Calculated values of distance to the site's neighbours, change in volume per atom and density of states near the Fermi level are given below for 8 point defects in crystals that contain titanium. All calculations were performed with r2SCAN in VASP.

| crystal | crystal structure | defect | mean distance to neighbours (Å) | change in volume (%) | DOS within 0.4 eV of the Fermi level (states/eV per atom) |
|---|---|---|---|---|---|
| Ti | hcp | Sc-doped, cell of 36 atoms | 2.9522 | 0.9 | 1.12 |
| Ti2SbP | P6_3/mmc | 12.5% Cd | 2.9150 | 0.1 | 0.54 |
| Ti3Ir | Pm-3n | 12.5% Cd | 2.8956 | 1.5 | 1.19 |
| TiTaAl12Mo2 | I4/mmm | Ge-doped, cell of 32 atoms | 2.7702 | 0.3 | 0.34 |
| TiAl | P4/mmm | 12.5% B | 2.7379 | -4.3 | 0.73 |
| TiN | rock salt | 12.5% Pd | 2.2632 | 3.1 | 0.52 |
| ZrTi2N3 | Immm | 25% Mn | 2.2300 | 1.4 | 0.35 |
| Ti3WC4 | R-3m | 16.7% V | 2.1170 | -1.5 | 0.32 |

Crystals with a higher density of states near the Fermi level mostly have a larger distance to the site's neighbours as well. Not all crystals follow this pattern. For TiN with 12.5% Pd, the density of states near the Fermi level is 0.52 states/eV per atom and thus higher than the 0.34 states/eV per atom of Ge-doped TiTaAl12Mo2, while the distance to the site's neighbours of TiN with 12.5% Pd (2.2632 Å) is smaller than that of Ge-doped TiTaAl12Mo2 (2.7702 Å). Ti3Ir with 12.5% Cd shows the highest density of states near the Fermi level of the table and Ti3WC4 with 16.7% V the lowest.